# Computed data for crystals that contain nickel: volume per atom, elastic constant C11 and elastic constant C12

For 7 crystals that contain nickel, the table gives the volume per atom, elastic constant C11 and elastic constant C12 as calculated with MACE-MPA-0 in MACE.

```
crystal     structure  volume per atom (Å³)  C11 (GPa)  C12 (GPa)
Co2NiSn         F-43m                 13.12      163.8      170.9
In2Ni3Cu3        R-3m                 13.72      208.2      103.1
CdNi2O4        spinel                 11.33      174.3      174.1
Ni5Pd           P-3m1                 11.81      312.7      164.4
CaLiNiP2        I-4m2                 15.30      167.6       19.5
Mn2NiPdSb2        R3m                 18.74      145.1       71.6
Al2NiPtRu        I4mm                 13.70      128.7      187.3
```

Of all entries, Al2NiPtRu has the highest elastic constant C12 and CaLiNiP2 the lowest elastic constant C12, with 187.3 GPa and 19.5 GPa. Where the volume per atom is larger, the elastic constant C12 is mostly lower. Against this tendency, Al2NiPtRu has a larger volume per atom than Ni5Pd (13.70 Å³ and 11.81 Å³) and still a higher elastic constant C12 (187.3 GPa and 164.4 GPa). With almost equal volume per atom (13.72 Å³ vs. 13.70 Å³), In2Ni3Cu3 and Al2NiPtRu still differ clearly in elastic constant C12 (103.1 GPa vs. 187.3 GPa).